Band gap and ionisation energy of films that contain selenium

This memo covers 10 films that contain selenium. Their band gap and ionisation energy come from PBEsol calculations run in Quantum ESPRESSO 7.5 and are given in the table that follows.

| crystal | crystal structure | film | band gap (eV) | ionisation energy (eV) |
|---|---|---|---|---|
| Zn4CdSeS4(11-20) | R3m | 3.9 Å | 2.51 | 6.008 |
| Zn4Se3S(10-10) | – | 14 Å, S at the surface | 1.67 | 5.769 |
| ZnCd3Se4(11-20) | P3m1 | 8.4 Å | 1.64 | 5.842 |
| Cd5Se2S3(100) | I-4m2 | 8.4 Å | 1.42 | 5.789 |
| SnPbSeS(11-20) | R3m | 12.6 Å | 1.15 | 4.670 |
| PdSeS(010) | P2_12_12_1 | 5.8 Å | 0.74 | 5.388 |
| SnSe(110) | rock salt | 8.4 Å | 0.61 | 4.557 |
| Pb5Te2Se2S(11-20) | R3m | 6.6 Å | 0.51 | 4.585 |
| Pb2SeS(11-20) | P3m1 | 10.4 Å | 0.39 | 4.490 |
| Zr3Si3Se4O8(001) | – | 8 Å, Se at the surface | 0.27 | 4.771 |

Sorting by band gap and by ionisation energy gives broadly similar orders, since crystals with a larger band gap tend to have a higher ionisation energy. A counterexample: SnSe(110) (band gap 0.61 eV, ionisation energy 4.557 eV) and Zr3Si3Se4O8(001) (band gap 0.27 eV, ionisation energy 4.771 eV). The band gap of SnSe(110) is larger, yet its ionisation energy is lower. Of the crystals listed, Zn4CdSeS4(11-20) has the largest band gap (2.51 eV) and Zr3Si3Se4O8(001) has the smallest band gap (0.27 eV).